Calculated with r2SCAN+D3(BJ) in VASP, the phonon-limited hole mobility at 300 K and basal-plane phonon-limited electron mobility at 300 K of 10 crystals of two elements are listed here. Mobilities combine HSE06 bands (VASP) with GGA electron–phonon couplings (Quantum ESPRESSO).

```
crystal,hole mobility at 300 K (cm²/(V s)),basal-plane phonon-limited electron mobility at 300 K (cm²/(V s))
HfSe2 (CdI2 type),87,46
GaS (R-3m),66,67
MgTe (R-3m),71,122
AlSe (R3m),55,133
Sb2S3 (P-3m1),49,184
BeTe (R-3m),528,197
BeSe (P-3m1),195,197
WS2 (P6_3/mmc),874,213
ZnTe (R-3m),130,506
BTe (R-3m),567,618
```

At the ends of the phonon-limited hole mobility at 300 K range stand Sb2S3, with 49 cm²/(V s), and WS2, with 874 cm²/(V s). As a rule, though not in every case, the crystals with a higher basal-plane phonon-limited electron mobility at 300 K also have a higher phonon-limited hole mobility at 300 K. Sb2S3 and HfSe2 go against this tendency. The basal-plane phonon-limited electron mobility at 300 K of Sb2S3 is 184 cm²/(V s) and that of HfSe2 is 46 cm²/(V s), but the phonon-limited hole mobility at 300 K of Sb2S3, 49 cm²/(V s), is lower than that of HfSe2, 87 cm²/(V s). Phonon-limited hole mobility at 300 K values of 130 cm²/(V s) for ZnTe and 528 cm²/(V s) for BeTe give another exception: the phonon-limited hole mobility at 300 K of ZnTe is lower, although its basal-plane phonon-limited electron mobility at 300 K is higher (506 cm²/(V s) against 197 cm²/(V s)).